For 11 point defects in crystals that contain zinc we computed the substitution energy and distance to the site's neighbours with PBEsol in the unnamed plane-wave code, and the results are collected in the table.

| crystal | crystal structure | defect | substitution energy (eV) | mean distance to neighbours (Å) |
|---|---|---|---|---|
| MgZnSn2O6 | R3 | Al-doped, cell of 40 atoms | −2.33 | 1.930 |
| ZnH2O2 | – | In-doped, sheet, cell of 45 atoms | 0.65 | 2.166 |
| ZnCN2 | I-42d | Cd-doped, cell of 48 atoms | 0.79 | 2.194 |
| ZnMoO4 | P2/c | Ag-doped, cell of 24 atoms | 3.45 | 2.203 |
| MnZnO3 | R32 | Pr-doped, cell of 40 atoms | −3.40 | 2.207 |
| ZnSiO3 | Imm2 | P-doped, cell of 50 atoms | 5.77 | 2.215 |
| Mg3Zn2O5 | I4/mmm | Cd-doped, cell of 50 atoms | 3.99 | 2.247 |
| Zn3HgS4 | Pm | As-doped, +2% biaxial strain in the (010) plane, cell of 32 atoms | 2.40 | 2.402 |
| ZnAg2GeSe4 | I-4 | Ga-doped, cell of 40 atoms | −0.42 | 2.415 |
| ZnTe | wurtzite | Ni-doped, cell of 36 atoms | 1.48 | 2.497 |
| Zn3Pt3Ge2 | Pm | In-doped, cell of 32 atoms | 0.02 | 2.735 |

- Taken side by side, the substitution energy and the distance to the site's neighbours of these crystals scatter without a clear pattern.
- For the 6 crystals that contain oxygen, the distance to the site's neighbours averages 2.161 Å, compared with 2.449 Å for all the others.
- Sorted from the largest distance to the site's neighbours to the smallest distance to the site's neighbours, the list starts with In-doped Zn3Pt3Ge2 at 2.735 Å and ends with Al-doped MgZnSn2O6 at 1.930 Å.

The defect energies are for neutral defects, with atoms exchanged with the pure elements.